### Crystals that contain iron: calculated elastic constant C44 and Poisson's ratio

The following table reports calculated values of the elastic constant C44 and Poisson's ratio for 13 crystals that contain iron, obtained at the MACE-MPA-0 level in MACE.

| crystal | structure | C44 (GPa) | Poisson's ratio |
|---|---|---|---|
| Sr2HfFeO6 | Fm-3m | 72.97 | 0.264 |
| ScFeBi2O6 | R-3 | 42.36 | 0.274 |
| CrFe2Co2Ni7 | P-4m2 | 136.19 | 0.275 |
| TiFe2Co2Ni7 | P-4m2 | 134.89 | 0.285 |
| FeSn2 | P4/mmm | 14.76 | 0.285 |
| Fe2Ni9Pt | P4/mmm | 128.03 | 0.301 |
| YFeNi3Cu | P-6m2 | 61.01 | 0.304 |
| Fe3Co2Cu7 | P-4m2 | 95.26 | 0.318 |
| Fe3CoNiPt | P4mm | 109.90 | 0.324 |
| MnFe2Pt | P-6m2 | 32.44 | 0.339 |
| Fe2Pd | I4/mmm | 76.56 | 0.343 |
| MnGaFePt | F-43m | 106.18 | 0.351 |
| Ti3Fe3Sn2 | P-6m2 | 13.37 | 0.376 |

The elastic constants C44 do not follow the Poisson's ratios in any recognisable way across these crystals. The Poisson's ratio spans the range from 0.264 for Sr2HfFeO6 to 0.376 for Ti3Fe3Sn2. The comparison of Fe2Ni9Pt and YFeNi3Cu is instructive: their Poisson's ratios, 0.301 and 0.304, nearly coincide, yet their elastic constants C44 of 128.03 GPa and 61.01 GPa are clearly apart.